GPAW calculations with HSE06@PBE provided the minimum direct gaps of the 12 crystals of three elements in the table. The crystal structures were relaxed beforehand with r2SCAN, a different method from the one used for these values. Values of the mean atomic mass were not calculated but follow from the composition stated in the formula.

\begin{tabular}{lrrr}
\hline
crystal & structure & mean atomic mass (u) & minimum direct gap (eV) \\
\hline
Si14GeSn & P-42m & 36.53 & 0.866 \\
K4CdAs2 & R-3m & 59.81 & 1.284 \\
B2PN & P-4m2 & 16.65 & 1.371 \\
K2SnAs2 & Ibam & 69.35 & 1.696 \\
Ba2PCl & R-3m & 85.27 & 1.930 \\
K2TeI6 & Fm-3m & 107.47 & 2.183 \\
Na2HgSe2 & I4/mmm & 80.90 & 2.257 \\
AuSi2N3 & Cmc2\_1 & 49.19 & 2.870 \\
Ga2TeS2 & I4\_1md & 66.23 & 3.083 \\
HfPbO3 & cubic perovskite & 86.74 & 3.518 \\
Mg2ZnO3 & P-6m2 & 27.00 & 4.269 \\
GeS2O6 & P2\_1/c & 25.86 & 4.871 \\
\hline
\end{tabular}

Of the crystals listed, GeS2O6 has the largest minimum direct gap (4.871 eV) and Si14GeSn the smallest (0.866 eV). In this table the mean atomic mass and the minimum direct gap show no clear relation. Among the crystals, the 3 that contain oxygen average 4.219 eV in minimum direct gap, against 1.949 eV for the remainder.